Values of elastic constant C12 and density for a set of crystals that contain indium

Below are the elastic constant C12 and density of 6 crystals that contain indium, all calculated with HSE06 in the unnamed plane-wave code.

```
crystal        structure  C12 (GPa)  density (g/cm³)
GaIn3Sb2P2           R3m      35.15             5.21
InNi2Au           P4/mmm     110.82            12.39
InCuO2              R-3m      80.18             6.37
Ta3In             P4/mmm     150.01            14.61
InNiSn      half-Heusler      60.50             8.31
InMo3             P4/mmm     148.83             9.91
```

Looking at density, Ta3In comes out highest at 14.61 g/cm³ and GaIn3Sb2P2 lowest at 5.21 g/cm³. On the whole, the density rises with the elastic constant C12 in this table.

InCuO2 and InNiSn go the other way. The elastic constant C12 is 80.18 GPa for InCuO2 and 60.50 GPa for InNiSn, so higher for InCuO2, but the density of InCuO2 is lower, 6.37 g/cm³ against 8.31 g/cm³. With 150.01 GPa for Ta3In and 148.83 GPa for InMo3, the elastic constant C12 is close, but the density comes out at 14.61 g/cm³ and 9.91 g/cm³ respectively.